The table lists density of states near the Fermi level and mean nearest-neighbour distance for 13 crystals that contain tungsten, calculated with LDA in GPAW. The mean atomic mass is taken from the formula, not computed.

| crystal | DOS within 0.2 eV of the Fermi level (states/eV per atom) | mean atomic mass (u) | mean nearest-neighbour distance (Å) |
|---|---|---|---|
| CsKWF6 (F-43m) | 1.6 | 52.2 | 2.18 |
| ZrV2W3 (Cmmm) | 0.9 | 124.1 | 2.59 |
| TaV2W3 (Cmmm) | 0.8 | 139.1 | 2.60 |
| ReW3 (R-3m) | 0.7 | 184.4 | 2.69 |
| TaNbW2 (F-43m) | 0.6 | 160.4 | 2.75 |
| IrW (Pmma) | 0.6 | 188.0 | 2.69 |
| Zr2HfWSi4 (Pm) | 0.5 | 82.1 | 2.52 |
| WC (P6_3mc) | 0.4 | 97.9 | 2.04 |
| WMoB (P3m1) | 0.4 | 96.9 | 2.14 |
| WMoC2S2 (Cm) | 0.4 | 61.3 | 1.88 |
| TaWSi2Ge2 (Amm2) | 0.3 | 94.4 | 2.65 |
| WMoSi2Ge2 (P4mm) | 0.1 | 80.2 | 2.60 |
| WMoSi4 (P4/mmm) | 0.1 | 65.4 | 2.58 |

Sorting by mean atomic mass roughly sorts by mean nearest-neighbour distance as well, with larger mean nearest-neighbour distances mostly among crystals of higher mean atomic mass. Not every pair fits. Although the mean atomic mass of WC is higher than that of WMoSi2Ge2 (97.9 u, 80.2 u), its mean nearest-neighbour distance, 2.04 Å, is smaller than the 2.60 Å of WMoSi2Ge2. Likewise, ZrV2W3 has a higher mean atomic mass than TaWSi2Ge2 (124.1 u vs. 94.4 u), while its mean nearest-neighbour distance is smaller (2.59 Å vs. 2.65 Å). The mean nearest-neighbour distance is largest for TaNbW2 (2.75 Å) and smallest for WMoC2S2 (1.88 Å). Some of these crystals exist only on paper, and calculations of this kind do not show which of them can be made.